### Minimum direct gap, electron affinity, ionisation energy and surface energy, computed for films with (101) faces

Listed here are 6 films with (101) faces with their minimum direct gap, electron affinity, ionisation energy and surface energy. The values come from calculations with PBE, run in SIESTA.

```
crystal         crystal structure    film  minimum direct gap (eV)  electron affinity (eV)  ionisation energy (eV)  surface energy (J/m²)
BaZn2As2(101)              I4/mmm  11.7 Å                    0.718                     3.7                   4.272                  0.643
MgZnO2(101)              I4_1/amd   7.7 Å                    2.014                     3.7                   5.267                  1.426
Bi2SO2(101)                I4/mmm   3.7 Å                    2.080                     3.4                   5.113                  0.388
Bi2SeO2(101)               I4/mmm   3.7 Å                    1.825                     3.4                   5.048                  0.399
ZrO2(101)                P4_2/nmc   8.8 Å                    3.626                     3.1                   6.604                  1.133
Sc2BiBrO4(101)             P4/mmm   7.2 Å                    2.994                     2.6                   5.392                  0.493
```

The ionisation energy and the minimum direct gap mostly rise together in this table. Compared with Bi2SO2(101), MgZnO2(101) has a higher ionisation energy, 5.267 eV against 5.113 eV. Even so, its minimum direct gap of 2.014 eV is smaller than that of Bi2SO2(101), 2.080 eV. Between BaZn2As2(101), at 0.718 eV, and ZrO2(101), at 3.626 eV, lie all other minimum direct gaps of the table.